Below are the Young's modulus, Poisson's ratio, formation energy and elastic constant C44 of 15 crystals that contain yttrium, each obtained from a PET-OMat-S calculation in UPET.

```
crystal    structure  Young's modulus (GPa)  Poisson's ratio  formation energy (eV/atom)  C44 (GPa)
YAu3      Cu3Au type                   32.1             0.45                      -0.584       7.89
YCrGe3      P6_3/mmc                   41.9             0.44                      -0.341      39.45
YSn3      Cu3Au type                   42.8             0.37                      -0.446      20.66
ErYInCd        F-43m                   60.9             0.32                      -0.431      48.36
Y2MgC2         P-6m2                   64.0             0.38                       0.162       8.66
GdYBi2          R-3m                   65.7             0.28                      -0.893      37.91
YAl8Au4       I4/mmm                   70.6             0.38                      -0.368      10.22
YAs        rock salt                  119.4             0.23                      -1.559      36.02
Y2TiGe2       P4/mbm                  132.8             0.24                      -0.732      71.97
YB6            Pm-3m                  176.8             0.33                      -0.398      25.45
YAlN2           R-3m                  209.2             0.30                      -1.300      94.45
YRh3B          Pm-3m                  239.2             0.28                      -0.788      80.08
Y6ScInN8        R-3m                  257.1             0.23                      -1.540      95.64
YScN2          P-3m1                  308.3             0.20                      -1.827     127.38
YSc6N7          R-3m                  342.2             0.20                      -1.919     139.19
```

Range of the formation energy: from -1.919 eV/atom for YSc6N7 to 0.162 eV/atom for Y2MgC2. Where the Poisson's ratio is higher, the formation energy is usually higher too. Compare YAu3 and YB6: Poisson's ratio 0.45 against 0.33, formation energy -0.584 eV/atom against -0.398 eV/atom. Despite the higher Poisson's ratio, YAu3 has the lower formation energy. Averaged over the 3 crystals that contain scandium, the formation energy is -1.762 eV/atom. Averaged over the others, it is -0.640 eV/atom.